**Sheets that contain selenium and their ionisation energy, minimum direct gap and electron affinity**

Listed here are 7 sheets that contain selenium together with their ionisation energy, minimum direct gap and electron affinity, each value having been calculated at the HSE06@PBE level in GPAW 26.7.0. Before the calculations, the structures were relaxed with rev-vdW-DF2.

```
crystal,form,ionisation energy (eV),minimum direct gap (eV),electron affinity (eV)
ZrSe2,2 layers,6.0,2.127,4.77
PbSe,4 layers,4.8,1.359,3.40
SnAsSe3,2 layers,5.4,1.053,4.62
Sb4Te3Se3,2 layers,5.0,0.606,4.46
Sb2Se3,2 layers,5.3,1.358,4.06
Ge4Se3S,single layer,4.8,1.833,3.09
MoSe2,3 layers,5.2,2.052,3.68
```

The extremes of the electron affinity in this set are ZrSe2, at 4.77 eV, and Ge4Se3S, at 3.09 eV, the former being the largest and the latter the smallest. As a rule, those crystals whose ionisation energy is higher also have an electron affinity that is larger. Not every crystal fits. Sb2Se3 has a higher ionisation energy than Sb4Te3Se3 (5.3 eV against 5.0 eV), but a smaller electron affinity (4.06 eV against 4.46 eV).